## Crystals that contain aluminium: Young's modulus and Debye temperature

Logged here are 7 crystals that contain aluminium with their Young's modulus and Debye temperature, computed at the PET-OMAD-S+D3(BJ) level using UPET.

| crystal | structure | Young's modulus (GPa) | elastic Debye temperature (K) |
|---|---|---|---|
| AlCuSi2N4 | I-4 | 293.01 | 795.7 |
| Al2GaIn2As5 | R3m | 77.72 | 281.3 |
| Sc3AlN4 | Pm-3m | 417.41 | 955.3 |
| AlGaInP3 | P3m1 | 94.92 | 364.6 |
| Al2In4B2Sb3As5 | P1 | 72.84 | 258.9 |
| AlIn4As5 | R3m | 69.54 | 247.3 |
| Al5InP6 | Cm | 101.65 | 443.7 |

Debye temperature and Young's modulus put the crystals in one and the same order. Averaged over the 3 crystals that contain arsenic, the Debye temperature is 262.5 K. For the remainder the average is 639.8 K.